Crystals that contain tellurium: maximum atomic spin moment and degree of spin polarisation near the Fermi level

LDA calculations in SIESTA gave the maximum atomic spin moment and degree of spin polarisation near the Fermi level listed here for 6 crystals that contain tellurium. Before these calculations, the crystal structures had been relaxed with PBE.

| crystal | structure | max. spin moment of an atom (μB) | degree of spin polarisation (%) |
|---|---|---|---|
| MnZnTe2 | P-3m1 | 4.31 | 0.6 |
| CrMoTe6 | Fm-3m | 2.50 | 25.1 |
| MnCoTeSe | P3m1 | 3.81 | 39.0 |
| FeTe | NiAs type | 2.00 | 40.6 |
| MnCrTe2 | P4/mmm | 4.32 | 13.4 |
| CrGeTe2 | Pnnm | 3.79 | 97.9 |

Of all entries, CrGeTe2 has the highest degree of spin polarisation near the Fermi level (97.9 %) and MnZnTe2 the lowest degree of spin polarisation near the Fermi level (0.6 %). Crystals with a higher degree of spin polarisation near the Fermi level mostly have a smaller maximum atomic spin moment. MnCoTeSe and CrMoTe6 are an exception. With 39.0 % against 25.1 %, MnCoTeSe has the higher degree of spin polarisation near the Fermi level, yet its maximum atomic spin moment of 3.81 μB is larger than the 2.50 μB of CrMoTe6. The degree of spin polarisation near the Fermi level averages 17.7 % among the 3 crystals that contain manganese and 54.5 % among the rest.